# Degree of spin polarisation near the Fermi level and density of states near the Fermi level of crystals that contain nickel: calculated values

Below, 11 crystals that contain nickel are listed together with their degree of spin polarisation near the Fermi level and density of states near the Fermi level, which were obtained from PBEsol calculations in VASP.

| crystal | degree of spin polarisation (%) | DOS within 0.2 eV of the Fermi level (states/eV per atom) |
|---|---|---|
| LiMn2NiSb2 (R3m) | 11.8 | 0.475 |
| Mn2Ni5Pt (Pmmm) | 13.6 | 1.100 |
| Al3CoNiCu (P4mm) | 16.1 | 0.328 |
| HfVNi6 (P-6m2) | 19.9 | 0.729 |
| Mn2GaCdNi4 (R-3m) | 37.0 | 0.735 |
| FeNiCu (P3m1) | 44.1 | 0.738 |
| Fe3Co4Ni (Amm2) | 52.7 | 1.013 |
| FeNi2Pd (R3m) | 67.7 | 1.206 |
| Co3Ni3Pt (R3m) | 73.0 | 1.266 |
| Ni3Cu (P-6m2) | 74.5 | 1.522 |
| ErNiSb (half-Heusler) | 92.4 | 2.631 |

Crystals with a higher degree of spin polarisation near the Fermi level tend to have a higher density of states near the Fermi level as well. An exception is found in Mn2GaCdNi4 and Mn2Ni5Pt: the degree of spin polarisation near the Fermi level of Mn2GaCdNi4 is higher (37.0 % against 13.6 %), yet its density of states near the Fermi level is lower (0.735 states/eV per atom against 1.100 states/eV per atom). For ErNiSb a density of states near the Fermi level of 2.631 states/eV per atom was obtained, the highest in the set, and for Al3CoNiCu one of 0.328 states/eV per atom, the lowest.